**Results for crystals that contain magnesium: elastic constant C13 and density**

We calculated the elastic constant C13 and density of 11 crystals that contain magnesium. The calculations used PBE+D3(BJ) and were run in GPAW 26.7.0.

```
crystal   structure  C13 (GPa)  density (g/cm³)
MgI2           R-3m       6.31            4.578
MgCdPI         P3m1       8.11            4.024
MgHgI4        P-4m2       9.81            5.077
Mg2PI           R3m      10.73            2.951
Mg2AsBr         R3m      14.58            3.027
Mg2PBr          R3m      14.88            2.501
Mg2PCl          R3m      19.56            1.962
CaMg2Bi2      P-3m1      22.26            5.777
CaMg2Sb2      P-3m1      24.47            4.038
MgSnO2         I4mm      31.36            4.281
MgSiN2          R3m      65.30            3.084
```

The elastic constant C13 is highest for MgSiN2 (65.30 GPa) and lowest for MgI2 (6.31 GPa). No clear link between the density and the elastic constant C13 appears in these results.